## Results for films with (111) faces: band gap and electron affinity

Listed below are 10 films with (111) faces together with their band gap and electron affinity. Each value is the result of an r2SCAN calculation performed in VASP 6.6.1.

| crystal | crystal structure | film | band gap (eV) | electron affinity (eV) |
|---|---|---|---|---|
| Rb2PtI6(111) | Fm-3m | 6.4 Å | 1.15 | 4.615 |
| Ag2O(111) | Pn-3m | 11.1 Å | 0.56 | 4.519 |
| Cs2SeBr6(111) | Fm-3m | 12.3 Å | 2.28 | 4.193 |
| Si(111) | diamond | 12.6 Å, H-capped | 1.20 | 3.710 |
| Cs2ZrI6(111) | Fm-3m | 20.0 Å | 2.17 | 3.696 |
| Mg2Ge(111) | antifluorite | 3.7 Å | 1.05 | 2.543 |
| CaCl2(111) | fluorite | 3.8 Å | 5.69 | 2.007 |
| Li2Se(111) | antifluorite | 17.4 Å | 3.64 | 1.105 |
| K2S(111) | antifluorite | 17.2 Å | 2.57 | 0.758 |
| Li2O(111) | antifluorite | 13.2 Å | 3.49 | 0.662 |

At the two ends of the range in band gap are Ag2O(111), with 0.56 eV, and CaCl2(111), with 5.69 eV. As a rule, the crystals whose band gap is larger are those whose electron affinity is smaller. The tendency is not without exceptions. One departure from the trend concerns Cs2SeBr6(111) and Mg2Ge(111). With a band gap of 2.28 eV, Cs2SeBr6(111) lies above Mg2Ge(111) at 1.05 eV, but its electron affinity, 4.193 eV, is larger than that of Mg2Ge(111), 2.543 eV.